### Density and mean nearest-neighbour distance for crystals that contain cobalt

The table below lists the density and mean nearest-neighbour distance of 10 crystals that contain cobalt, calculated with MACE-MPA-0 in MACE 0.3.16.

| crystal | density (g/cm³) | mean nearest-neighbour distance (Å) |
|---|---|---|
| CoNiMo2P2 (P-62m) | 8.6 | 2.288 |
| HfCoB (P-62m) | 11.7 | 2.324 |
| HfCoNiSi2 (C2/m) | 8.6 | 2.374 |
| CoAgGe2 (Pmn2_1) | 7.7 | 2.441 |
| Al4CoNi (I422) | 4.5 | 2.456 |
| Al6CoNi5 (P2/m) | 6.0 | 2.485 |
| Al6CoCu4Ru (P2/m) | 5.8 | 2.491 |
| Fe6CoPt (P4/mmm) | 9.8 | 2.507 |
| Fe2Co2Ni3Pt (P4mm) | 10.5 | 2.524 |
| CoRh (P3m1) | 10.4 | 2.558 |

Comparing the mean nearest-neighbour distance with the density across the table, no consistent relation emerges. Averaged over the 3 crystals that contain aluminium, the density is 5.4 g/cm³. For the rest of the table the mean is 9.6 g/cm³.